The table lists the calculated defect formation energy and maximum shift of a host atom of 7 point defects in crystals that contain tin. All values were obtained with PET-OMat-S in UPET 0.3.1.

| crystal | crystal structure | defect | defect formation energy (eV) | max. shift of a host atom (Å) |
|---|---|---|---|---|
| Sn3Te2S | P-3m1 | Te vacancy, cell of 23 atoms | 1.642 | 0.6 |
| Si2Ge3Sn | P3m1 | Sn-on-Ge antisite (site 2 of 6), cell of 48 atoms | 0.232 | 0.2 |
| MgCu4Sn | F-43m | Mg vacancy, cell of 23 atoms | 1.497 | 0.2 |
| Si10GeSn | Cm | Li interstitial, cell of 25 atoms | 0.142 | 0.1 |
| GeSn | P3m1 | Sn vacancy (site 3 of 3), cell of 23 atoms | 1.157 | 0.6 |
| Si4Ge5Sn | Cm | Si-on-Ge antisite (site 3 of 5), cell of 30 atoms | 0.010 | 0.0 |
| Sn2Pb5Se3S4 | Imm2 | Pb interstitial, cell of 29 atoms | 2.085 | 0.9 |

Of all entries, the Pb interstitial in Sn2Pb5Se3S4 has the highest defect formation energy (2.085 eV) and the Si-on-Ge antisite in Si4Ge5Sn the lowest defect formation energy (0.010 eV). The maximum shift of a host atom and the defect formation energy tend to rise together: where the maximum shift of a host atom is larger, the defect formation energy is mostly higher as well. The tendency does not hold for the Sn vacancy in GeSn compared with the Mg vacancy in MgCu4Sn. Although the maximum shift of a host atom of the Sn vacancy in GeSn is larger, at 0.6 Å against 0.2 Å, its defect formation energy of 1.157 eV is lower than the 1.497 eV of the Mg vacancy in MgCu4Sn. A mean defect formation energy of 0.128 eV is found for the 3 crystals that contain silicon, compared with 1.595 eV for the rest. Defect energies are given for neutral defects, with atoms exchanged with the pure elements.